The substitution energy, maximum gap near the Fermi level and maximum atomic spin moment of 11 nitrogen-doped crystals that contain oxygen were determined by PBE calculations in SIESTA and are presented below.

```
crystal     crystal structure                     defect  substitution energy (eV)  max. gap near the Fermi level (eV)  max. spin moment of an atom (μB)
In2PO5                    P-1  N-doped, cell of 32 atoms                     4.066                                 0.9                             0.346
MgZn2CdO4                P3m1  N-doped, cell of 32 atoms                     4.357                                 0.4                             0.475
Sr2TaGaO6                I4/m  N-doped, cell of 40 atoms                     4.963                                 3.4                             0.545
La2Hf2O7                Fd-3m  N-doped, cell of 44 atoms                     5.731                                 4.1                             0.561
TaNbO5                     Pm  N-doped, cell of 28 atoms                     4.172                                 0.9                             0.602
Sr2ZrHfO6                I4/m  N-doped, cell of 30 atoms                     5.227                                 2.8                             0.631
Ba2SrHf3O9               Cmmm  N-doped, cell of 30 atoms                     5.112                                 2.2                             0.658
MgZnO2                     Cm  N-doped, cell of 32 atoms                     5.315                                 1.0                             0.667
SiBi12O20                 I23  N-doped, cell of 33 atoms                     4.460                                 1.4                             0.744
ZrHfSi2O8                 I-4  N-doped, cell of 24 atoms                     4.591                                 2.6                             0.745
SiSn3O8                  Cmmm  N-doped, cell of 24 atoms                     3.827                                 0.8                             0.849
```

Among the crystals considered, N-doped La2Hf2O7 has the largest maximum gap near the Fermi level (4.1 eV), while N-doped MgZn2CdO4 has the smallest (0.4 eV). The maximum gap near the Fermi level generally follows the substitution energy, being larger in crystals whose substitution energy is higher. This tendency is not without exceptions. Although N-doped MgZnO2 has the higher substitution energy (5.315 eV against 4.963 eV for N-doped Sr2TaGaO6), its maximum gap near the Fermi level of 1.0 eV is smaller than that of N-doped Sr2TaGaO6, 3.4 eV. Averaged over the 4 crystals that contain hafnium, the maximum gap near the Fermi level is 2.9 eV. The other crystals average 1.3 eV.

The energies listed correspond to neutral defects, with the pure elements serving as the reservoir for exchanged atoms.